## Calculated minimum direct gap and volume per atom for crystals that contain aluminium

We calculated the minimum direct gap and volume per atom of 8 crystals that contain aluminium with PBE, using VASP, and the results are collected in the table. The mean atomic mass comes straight from the formula and is not an outcome of the calculations.

| crystal | structure | mean atomic mass (u) | minimum direct gap (eV) | volume per atom (Å³) |
|---|---|---|---|---|
| Sc2AlGaN4 | P4/mmm | 30.3 | 0.71 | 10.5 |
| Y2ScAlN4 | R3m | 38.2 | 1.20 | 12.4 |
| K2NaAlAs2 | Ibam | 46.3 | 1.24 | 28.0 |
| Al2AsP | P-4m2 | 40.0 | 1.49 | 22.1 |
| Al3InP4 | Amm2 | 40.0 | 1.52 | 22.1 |
| Y4AlGa3N8 | P-4 | 44.0 | 1.96 | 14.3 |
| SrZrAl2O6 | P-3m1 | 32.9 | 2.40 | 12.4 |
| ScAl2N3 | Cmc2_1 | 23.5 | 2.97 | 11.7 |

On the whole, crystals with a larger volume per atom also have a higher mean atomic mass, though the pattern is not without exceptions. The tendency does not always hold. For Al2AsP the volume per atom is 22.1 Å³, for Y4AlGa3N8 it is 14.3 Å³. The mean atomic mass of Al2AsP is 40.0 u, which is lower than the 44.0 u of Y4AlGa3N8.

The largest volume per atom in the table belongs to K2NaAlAs2, at 28.0 Å³, and the smallest to Sc2AlGaN4, at 10.5 Å³. The 4 crystals that contain nitrogen have a mean volume per atom of 12.2 Å³, the others one of 21.2 Å³.